The table lists change in volume per atom, substitution energy and distance to the site's neighbours for 10 platinum-doped crystals, calculated with PET-OMat-S in UPET.

| crystal | crystal structure | defect | change in volume (%) | substitution energy (eV) | mean distance to neighbours (Å) |
|---|---|---|---|---|---|
| RuGe | CsCl type | Pt-doped, cell of 32 atoms | 0.96 | 0.491 | 2.699 |
| CoNiSi2 | Pmmm | Pt-doped, −3.6% biaxial strain in the (100) plane, cell of 32 atoms | 2.95 | 0.940 | 2.686 |
| ThNi2 | cubic Laves | Pt-doped, cell of 24 atoms | 1.57 | -1.156 | 2.657 |
| Cu3Au | Cu3Au type | Pt-doped, cell of 32 atoms | -0.52 | -0.473 | 2.640 |
| AlRh | CsCl type | Pt-doped, cell of 32 atoms | 0.59 | 0.462 | 2.632 |
| Al3CoCu | P3m1 | Pt-doped, cell of 30 atoms | 1.01 | -1.565 | 2.632 |
| BaHfAl6Ni4 | P6/mmm | Pt-doped, cell of 36 atoms | 1.12 | -1.016 | 2.618 |
| BaPd2As2 | I4/mmm | Pt-doped, cell of 25 atoms | 0.47 | 0.136 | 2.561 |
| SrPd2Ge2 | I4/mmm | Pt-doped, cell of 25 atoms | 0.01 | -0.175 | 2.535 |
| SiC | zinc blende | Pt-doped, cell of 32 atoms | 1.71 | 4.714 | 2.045 |

The data show no clear dependence of distance to the site's neighbours on change in volume per atom. Pt-doped RuGe has the largest distance to the site's neighbours in the table (2.699 Å), Pt-doped SiC the smallest (2.045 Å).